**Crystals that contain tantalum: mean nearest-neighbour distance, density and formation energy**

The table lists the mean nearest-neighbour distance, density and formation energy of 14 crystals that contain tantalum, calculated with r2SCAN in VASP 6.6.1.

| crystal | structure | mean nearest-neighbour distance (Å) | density (g/cm³) | formation energy (eV/atom) |
|---|---|---|---|---|
| TaSbS5 | I4mm | 2.3588 | 3.2 | -0.227 |
| Ba2ScTaO6 | Fm-3m | 2.2004 | 7.0 | -3.508 |
| Ti2TaSiC4 | P3m1 | 1.9764 | 5.8 | -0.246 |
| TaW2Si6 | C2/m | 2.6237 | 9.6 | -0.325 |
| Ta3P2C | Amm2 | 2.2575 | 10.8 | -0.307 |
| TaNbAs2 | Pc | 2.6159 | 10.1 | -0.717 |
| TaVC2 | P4/mmm | 2.1671 | 10.4 | -0.605 |
| Ta2CN | P4/mmm | 2.2172 | 14.8 | -0.862 |
| Y2TaP3O | Immm | 2.4051 | 5.6 | -1.574 |
| LaTaTe4 | Cmc2_1 | 2.8369 | 6.9 | -0.785 |
| TaVN2 | P-3m1 | 2.1430 | 11.0 | -1.130 |
| TaNb2P3 | C2/m | 2.5262 | 7.9 | -0.657 |
| Ta5NbV2C8 | P2/m | 2.1848 | 11.6 | -0.665 |
| Ta4NbCr3C4 | Pm | 2.0609 | 11.4 | -0.326 |

The highest formation energy in the table belongs to TaSbS5 (-0.227 eV/atom), the lowest to Ba2ScTaO6 (-3.508 eV/atom). Here density and formation energy vary without a clear connection. The density hardly separates Ba2ScTaO6 (7.0 g/cm³) from LaTaTe4 (6.9 g/cm³). Their formation energy does: -3.508 eV/atom against -0.785 eV/atom.